## Calculated minimum optical phonon frequency, maximum zone-centre phonon frequency without LO shift, mean nearest-neighbour distance and density of crystals of space group Pm

The following table summarizes the minimum optical phonon frequency, maximum zone-centre phonon frequency without LO shift, mean nearest-neighbour distance and density calculated for 10 crystals of space group Pm, where every calculation used PET-OMat-S in UPET.

```
crystal,min. optical phonon at Γ (cm⁻¹),"max. phonon at Γ, no LO shift (cm⁻¹)",mean nearest-neighbour distance (Å),density (g/cm³)
Ni2SiGe,103.22,391,2.363,7.289
Ni8Si5Ge3,88.86,379,2.312,6.771
Ni2Pd2SiGe3,85.87,375,2.417,8.057
Al2NiCu4Ag,81.64,297,2.559,7.587
Fe3Co4Pd,80.31,297,2.438,8.868
NiPt3Si4,41.43,426,2.387,10.795
BaZn4Pb7S12,14.26,302,2.542,6.182
Si5Sn3,12.29,444,2.487,4.027
Hf2TiWO8,-285.51,776,2.039,8.176
Na2SbH2Cl,-1351.58,1608,2.271,2.436
```

The mean nearest-neighbour distance ranges from 2.039 Å for Hf2TiWO8 to 2.559 Å for Al2NiCu4Ag. The maximum zone-centre phonon frequency without LO shift tends to decrease as the mean nearest-neighbour distance increases, so that crystals whose mean nearest-neighbour distance is larger mostly show a lower maximum zone-centre phonon frequency without LO shift. For Si5Sn3 and Ni8Si5Ge3 the tendency does not hold. With 2.487 Å, the mean nearest-neighbour distance of Si5Sn3 is larger than the 2.312 Å of Ni8Si5Ge3, yet its maximum zone-centre phonon frequency without LO shift, 444 cm⁻¹, is higher than 379 cm⁻¹. Following common practice, imaginary phonon frequencies appear in the table with a negative sign. A structure with such a mode is not stable in the form in which it was computed.